### Crystals that contain selenium and their calculated volume per atom, effective hole mass and density

For 10 crystals that contain selenium the table gives volume per atom, effective hole mass and density. The numbers were calculated with PBE, run in GPAW. The mean atomic mass is not a calculated result. It follows directly from the formula.

| crystal | volume per atom (Å³) | mean atomic mass (u) | hole mass (mₑ) | density (g/cm³) |
|---|---|---|---|---|
| GaCuSeS (I2_12_12_1) | 21.1 | 61 | 0.177 | 4.815 |
| Zn3TeSe2 (Imm2) | 25.4 | 80 | 0.201 | 5.255 |
| Ag3BiSe3 (R3c) | 25.7 | 110 | 0.380 | 7.097 |
| Rb2Na2Se3S3 (Cm) | 29.4 | 55 | 1.826 | 3.106 |
| Sr3CaSe4 (Cmmm) | 30.1 | 77 | 0.427 | 4.271 |
| In4Te2SeS (Pm) | 30.6 | 103 | 0.853 | 5.595 |
| BaPbSeS (R3m) | 31.9 | 114 | 0.423 | 5.936 |
| CdPbSe2 (R3m) | 34.6 | 119 | 0.619 | 5.724 |
| Ba2Sr2TeSe3 (P4/mmm) | 36.1 | 102 | 0.423 | 4.678 |
| Cs2Se3 (Cmc2_1) | 40.4 | 101 | 2.611 | 4.128 |

Looking at effective hole mass, the range runs from 0.177 mₑ for GaCuSeS up to 2.611 mₑ for Cs2Se3. Sort by volume per atom and the effective hole mass mostly climbs along, though a few crystals step out of line. The trend fails for Ba2Sr2TeSe3 and Rb2Na2Se3S3. Ba2Sr2TeSe3 leads in volume per atom, 36.1 Å³ to 29.4 Å³, and yet its effective hole mass of 0.423 mₑ is smaller than the 1.826 mₑ of Rb2Na2Se3S3.